Each row of the table is one of 20 crystals of space group R3m. The elastic constant C12, elastic constant C44 and longitudinal speed of sound are given for each. The calculations used MACE-MPA-0 and were run in MACE.

| crystal | C12 (GPa) | C44 (GPa) | longitudinal speed of sound (km/s) |
|---|---|---|---|
| NbSiC2 | 103 | 62 | 7.242 |
| TiWSiC | 148 | 62 | 5.738 |
| YInS2 | 21 | 10 | 3.465 |
| AgInTe2 | 31 | 5 | 2.791 |
| In4CdAs4Se | 36 | 16 | 3.763 |
| MgHgTeSe | 28 | 11 | 3.164 |
| Co2NiCu | 126 | 73 | 5.763 |
| LuSc3AlN5 | 117 | 140 | 8.151 |
| Zn4CdO5 | 86 | 27 | 5.309 |
| CaHfO2 | 133 | 21 | 3.921 |
| Zr4N3 | 107 | 40 | 6.340 |
| Mg2Hg2SeS3 | 40 | 14 | 3.807 |
| Mg3Cd4O7 | 62 | 16 | 4.945 |
| Ge2Sn5Pb3 | 28 | 8 | 2.674 |
| GaInSb2 | 30 | 18 | 3.669 |
| AlInBi2 | 26 | 9 | 2.730 |
| MoSiC2 | 77 | 67 | 7.239 |
| Ge4Sn | 43 | 26 | 4.383 |
| Ge4TeS3 | 12 | 6 | 2.545 |
| CoNi2Pd | 148 | 85 | 5.787 |

Start with the extremes. LuSc3AlN5 has the highest elastic constant C44 in the table, at 140 GPa. AgInTe2 has the lowest, at 5 GPa. There is a trend here. As the elastic constant C44 goes up, the longitudinal speed of sound tends to go up too. Expect some exceptions. The trend does not hold for every pair. Compare CoNi2Pd with NbSiC2. The elastic constant C44 of CoNi2Pd is 85 GPa, that of NbSiC2 is 62 GPa. But the longitudinal speed of sound of CoNi2Pd is lower, at 5.787 km/s against 7.242 km/s. The mean elastic constant C44 is 7 GPa for the 3 crystals that contain tellurium. It is 41 GPa for the others in the table.